Crystals that contain zinc: calculated mean nearest-neighbour distance and bulk modulus

The following table reports calculated mean nearest-neighbour distance and bulk modulus for 9 crystals that contain zinc, obtained with PBEsol in VASP.

| crystal | structure | mean nearest-neighbour distance (Å) | bulk modulus (GPa) |
|---|---|---|---|
| Zn4TeSe3 | Amm2 | 2.464 | 61 |
| RbZn4As3 | P4/mmm | 2.644 | 38 |
| ZnGeN2 | R-3m | 2.078 | 215 |
| Zn3PbSe2S2 | Cmm2 | 2.416 | 48 |
| ZnCdSi2O6 | R3 | 1.842 | 141 |
| ZnBe2CdTe4 | Cm | 2.502 | 52 |
| ZnO | P4_2/mnm | 1.942 | 132 |
| SrZnNF | P4/nmm | 2.273 | 86 |
| MgZnHg3Te5 | Imm2 | 2.758 | 42 |

- A higher bulk modulus is, for most of the crystals, accompanied by a smaller mean nearest-neighbour distance.
- For Zn4TeSe3 and Zn3PbSe2S2 the trend is reversed: Zn4TeSe3 has the higher bulk modulus of the two (61 GPa against 48 GPa), while its mean nearest-neighbour distance is larger (2.464 Å against 2.416 Å).
- The mean bulk modulus is 52 GPa among the 3 crystals that contain tellurium and 110 GPa among the remaining ones.